Minimum direct gaps of crystals that contain selenium

For 10 crystals that contain selenium, the table gives the minimum direct gaps, as calculated with TPSS in VASP. Before these calculations, the structures had been relaxed with r2SCAN. The column of mean atomic mass is derived from the formula alone.

```
crystal,mean atomic mass (u),minimum direct gap (eV)
Mg2CdWSe6 (Imm2),82,0.4
Pb3Se2S (Immm),135,0.4
GeSn2Te2Se (P3m1),107,0.4
Cd4Te3Se (Cm),114,0.7
Cd4Te3Se (Pmm2),114,0.7
Ag3AsSe3 (R3c),91,1.2
Zn3TeSeS (Imm2),72,1.3
Sn4Se7S (C2),88,1.5
Mg2SeS (Pmmn),40,2.3
SeO2 (P2_12_12_1),37,3.6
```

Of the crystals, 3 contain cadmium. Their mean minimum direct gap is 0.6 eV, against 1.5 eV for the others. The mean atomic mass tends to be lower where the minimum direct gap is larger. Counterexample: Cd4Te3Se (Cm) and Mg2CdWSe6. Minimum direct gap: 0.7 eV and 0.4 eV. Mean atomic mass: 114 u and 82 u. So Cd4Te3Se (Cm) has the larger minimum direct gap and yet the higher mean atomic mass.